Calculations with SevenNet-l3i5, performed in SevenNet, provide the distance to the site's neighbours and substitution energy of 6 lead-doped crystals that contain bismuth, which are shown in the table.

\begin{tabular}{lrrrr}
\hline
crystal & crystal structure & defect & mean distance to neighbours (Å) & substitution energy (eV) \\
\hline
NaBi2 & cubic Laves & Pb-doped, cell of 24 atoms & 3.284 & -0.06 \\
Pd9Sn2Bi & P4/mmm & Pb-doped, cell of 24 atoms & 2.899 & 0.90 \\
InBi & P4/nmm & Pb-doped, cell of 32 atoms & 3.396 & 0.07 \\
ScAlBi2O6 & R-3 & Pb-doped, cell of 40 atoms & 2.650 & 0.56 \\
YBiO4 & I4\_1/amd & Pb-doped, cell of 24 atoms & 2.397 & 6.83 \\
TaBiSN2 & P-6m2 & Pb-doped, cell of 30 atoms & 2.537 & 0.11 \\
\hline
\end{tabular}

The substitution energy and the distance to the site's neighbours tend to move in opposite directions: most crystals with a higher substitution energy have a smaller distance to the site's neighbours. The comparison of Pb-doped Pd9Sn2Bi with Pb-doped TaBiSN2 runs against this pattern. Although Pb-doped Pd9Sn2Bi has a higher substitution energy (0.90 eV versus 0.11 eV), its distance to the site's neighbours of 2.899 Å is larger than that of Pb-doped TaBiSN2 (2.537 Å).

Each defect is taken to be neutral, and its energy is computed for atoms exchanged with the pure elements.